Computed maximum atomic spin moment, density of states near the Fermi level and degree of spin polarisation near the Fermi level across crystals of three elements

Here we compare maximum atomic spin moment, density of states near the Fermi level and degree of spin polarisation near the Fermi level for 10 crystals of three elements. The values come from calculations with LAK, run in VASP 6.6.1. Before these calculations, the crystal structures had been relaxed with another method, rev-vdW-DF2. The formula fixes the mean atomic mass. It is not an output of the calculations.

```
crystal   structure  max. spin moment of an atom (μB)  DOS within 0.2 eV of the Fermi level (states/eV per atom)  degree of spin polarisation (%)  mean atomic mass (u)
CrPtS4         P2/m                             2.858                                                      0.370                               19                    63
TaCrTe4        P2/m                             2.961                                                      0.233                               16                   124
V2TeSe2         R3m                             2.187                                                      0.853                               93                    77
ReWSe4        P-6m2                             1.121                                                      0.323                              100                   114
ReMoS4        P-6m2                             1.023                                                      0.334                               97                    68
CrFeBr4          Cm                             3.765                                                      0.554                               58                    71
TaFeTe4        P2/m                             2.786                                                      0.520                               13                   125
CrFeI4           Cm                             3.788                                                      0.604                               50                   103
Re2Te3Se       P3m1                             1.253                                                      0.340                               96                   139
VPtS4          P2/m                             1.283                                                      0.364                               72                    62
```

There is a tendency here. Crystals with a higher degree of spin polarisation near the Fermi level mostly show a smaller maximum atomic spin moment. Take CrFeBr4 and TaFeTe4. CrFeBr4 has the higher degree of spin polarisation near the Fermi level, 58 % against 13 %. But its maximum atomic spin moment is larger, 3.765 μB against 2.786 μB. CrFeI4 and TaCrTe4 also break the pattern. CrFeI4 has the higher degree of spin polarisation near the Fermi level, 50 % against 16 %. Yet its maximum atomic spin moment is larger: 3.788 μB against 2.961 μB. Of all the crystals here, CrFeI4 has the largest maximum atomic spin moment. Its value is 3.788 μB. The smallest maximum atomic spin moment is that of ReMoS4, 1.023 μB.